### Crystals of space group R3m: calculated band gaps

The table lists the band gaps of 8 crystals of space group R3m, calculated with PBE in GPAW. The crystal structures were relaxed beforehand with a different method, rev-vdW-DF2. Unlike the other columns, the mean atomic mass comes directly from the formula, not from the calculations.

| crystal | band gap (eV) | mean atomic mass (u) |
|---|---|---|
| Bi2TeO2 | 0.3 | 116 |
| WSe2 | 1.0 | 114 |
| Sb2TeO2 | 0.3 | 81 |
| ZrPbS3 | 0.0 | 79 |
| GaSe | 0.8 | 74 |
| Ga2PI | 0.6 | 74 |
| CrPI | 0.0 | 70 |
| As2TeO2 | 0.3 | 62 |

In this table, mean atomic mass and band gap show no clear relation. Bi2TeO2 and WSe2 have nearly the same mean atomic mass, 116 u and 114 u, but clearly different band gap: 0.3 eV against 1.0 eV.